**Table of minimum direct gap and ionisation energy for films that contain aluminium**

This table collects calculated minimum direct gap and ionisation energy for 10 films that contain aluminium, obtained with SCAN in VASP. A prior relaxation with PBE provided the crystal structures for these calculations.

```
crystal          crystal structure    film  minimum direct gap (eV)  ionisation energy (eV)
AlInSbAs(11-20)                R3m   4.4 Å                     1.83                    5.34
AlCuS2(110)                  I-42d   9.4 Å                     1.94                    5.70
AlN(110)               zinc blende  10.9 Å                     3.25                    5.81
Al2AsP(11-20)                  R3m   4.0 Å                     2.49                    6.10
YAlO3(11-20)                  R-3c  10.6 Å                     4.56                    6.77
Al2BAs3(11-20)                P3m1   7.7 Å                     1.17                    5.42
Al2O3(0001)                   R-3c   6.6 Å                     5.65                    7.34
NaAlO2(010)                 Pna2_1   3.5 Å                     3.05                    5.58
MgAlGaO4(11-20)                R3m   6.3 Å                     2.95                    6.46
AlGa2As2P(010)                Imm2   8.0 Å                     1.70                    5.38
```

In this table, ionisation energy and minimum direct gap tend to rise together. Against this tendency, Al2AsP(11-20) combines a higher ionisation energy than NaAlO2(010) (6.10 eV against 5.58 eV) with a minimum direct gap that is smaller (2.49 eV against 3.05 eV). The largest minimum direct gap in the table belongs to Al2O3(0001) (5.65 eV), the smallest to Al2BAs3(11-20) (1.17 eV).